The mean nearest-neighbour distance and surface energy of 16 films with (110) faces fill the table below. None of these numbers is measured. SevenNet 0.13.0 computes them all with SevenNet-l3i5.

| crystal | crystal structure | film | mean nearest-neighbour distance (Å) | surface energy (J/m²) |
|---|---|---|---|---|
| BP(110) | zinc blende | 14.4 Å | 1.94 | 1.56 |
| AuPd(110) | P4/nmm | 8.1 Å | 2.76 | 1.08 |
| InSb(110) | zinc blende | 7.0 Å | 2.86 | 0.31 |
| Ni3Sn4(110) | C2/m | 11.6 Å | 2.58 | 0.83 |
| GaN(110) | zinc blende | 9.5 Å | 1.92 | 1.66 |
| MgO(110) | rock salt | 6.0 Å | 2.02 | 2.00 |
| TaMoN(110) | P4/nmm | 4.3 Å | 2.12 | 2.18 |
| VWSi4(110) | C2/m | 8.9 Å | 2.50 | 1.85 |
| CoNiPd2(110) | Pmm2 | 6.4 Å | 2.49 | 1.28 |
| ZnRu2Ge(110) | P4/mmm | 4.2 Å | 2.69 | 1.45 |
| SrCaPBr(110) | P4/mmm | 6.1 Å | 2.94 | 0.28 |
| CoNi(110) | P4/mmm | 6.9 Å | 2.43 | 2.68 |
| Fe3Si(110) | Fm-3m | 5.9 Å | 2.38 | 1.51 |
| VPtSi(110) | half-Heusler | 6.2 Å | 2.46 | 1.40 |
| BeNi(110) | CsCl type | 5.5 Å | 2.25 | 2.22 |
| MnNiSb(110) | half-Heusler | 6.3 Å | 2.54 | 1.26 |

No crystal here has a surface energy above that of CoNi(110), 2.68 J/m², and none falls below that of SrCaPBr(110), 0.28 J/m². Sort the crystals by surface energy, and their mean nearest-neighbour distances mostly run the other way. The trend does not hold for CoNi(110) and BP(110). The surface energy of CoNi(110) (2.68 J/m²) exceeds that of BP(110) (1.56 J/m²), while the mean nearest-neighbour distance of CoNi(110) (2.43 Å) is larger than the 1.94 Å of BP(110). Another exception involves BeNi(110) and GaN(110). The surface energy of BeNi(110) is higher, at 2.22 J/m² compared with 1.66 J/m², but its mean nearest-neighbour distance is larger: 2.25 Å versus 1.92 Å.